Gap between filled and empty levels and maximum shift of a host atom of sulfur interstitials

This table gathers calculated gap between filled and empty levels and maximum shift of a host atom for 6 sulfur interstitials. The calculations were done in the unnamed code with PBE+D3(BJ).

| crystal | crystal structure | defect | gap between filled and empty levels (eV) | max. shift of a host atom (Å) |
|---|---|---|---|---|
| Al2SeS | P-6m2 | S interstitial, cell of 73 atoms | 1.3 | 0.7 |
| GaS | R-3m | S interstitial, +2.4% biaxial strain in the (0001) plane, cell of 53 atoms | 0.9 | 1.0 |
| InS | C2/m | S interstitial, +1% biaxial strain in the (001) plane, cell of 37 atoms | 0.8 | 0.8 |
| BiSb3Te3S3 | R3m | S interstitial, cell of 31 atoms | 0.4 | 0.9 |
| MoS2 | P6_3/mmc | S interstitial, +0.75% biaxial strain in the (0001) plane, cell of 25 atoms | 0.3 | 1.0 |
| Bi3Te2S | P-3m1 | S interstitial, cell of 37 atoms | 0.0 | 0.7 |

We see no clear link between the gap between filled and empty levels and the maximum shift of a host atom among these crystals.